In the table, 8 crystals with the half-Heusler structure are given with their Fermi velocity and net spin moment per atom, which were obtained from LDA calculations in GPAW 26.7.0. The calculations were done on structures that had previously been relaxed with PBEsol. No calculation is needed for the mean atomic mass, which is given by the formula.

| crystal | mean Fermi velocity (×10⁵ m/s) | net moment per atom (μB) | mean atomic mass (u) |
|---|---|---|---|
| TiCoSb | 1.188 | 0.000 | 76.19 |
| ZrCoSb | 1.313 | 0.000 | 90.64 |
| CoMoSi | 1.820 | 0.000 | 60.99 |
| VNiSi | 1.456 | 0.272 | 45.91 |
| VPtSi | 1.746 | 0.320 | 91.37 |
| NiMoSi | 1.995 | 0.371 | 60.91 |
| MnCoSb | 1.683 | 0.949 | 78.54 |
| TiVSi | 2.851 | 1.033 | 42.30 |

Crystals with a larger net spin moment per atom tend to have a higher Fermi velocity as well. This does not hold for every pair. VNiSi has a larger net spin moment per atom than CoMoSi (0.272 μB against 0.000 μB), but a lower Fermi velocity (1.456 ×10⁵ m/s against 1.820 ×10⁵ m/s).